### Formation energy, minimum optical phonon frequency and volume per atom of crystals that contain scandium

Using MACE and MACE-MPA-0, the formation energy, minimum optical phonon frequency and volume per atom were calculated for 11 crystals that contain scandium, as listed in the table below.

| crystal | formation energy (eV/atom) | min. optical phonon at Γ (cm⁻¹) | volume per atom (Å³) |
|---|---|---|---|
| La2ScAl3O9 (P-3m1) | -3.30 | -267.28 | 10.637 |
| YSc3Al2N6 (C2/m) | -1.52 | -223.90 | 11.223 |
| LaSc2TiO6 (R32) | -3.34 | -223.32 | 12.598 |
| Sc2SnPbO6 (R32) | -2.42 | -173.86 | 13.545 |
| ScTaCd2O6 (P4/mmm) | -2.26 | -151.89 | 13.228 |
| Sr2ScTaO6 (Amm2) | -3.30 | 53.53 | 13.774 |
| Sc3BBi (Pm-3m) | -0.54 | 91.28 | 20.485 |
| ScGa3In2N6 (P31m) | -0.47 | 100.21 | 13.557 |
| ScMnBC (P4mm) | -0.29 | 102.41 | 10.952 |
| SrSc2NbO6 (Pmc2_1) | -3.15 | 104.04 | 12.255 |
| YSc2InN4 (I4/mmm) | -1.28 | 150.59 | 12.710 |

Sorting the crystals by minimum optical phonon frequency does not bring any clear order into the volume per atom. Negative entries in the phonon table are how imaginary frequencies are written here. Where one appears, the structure is not stable as given.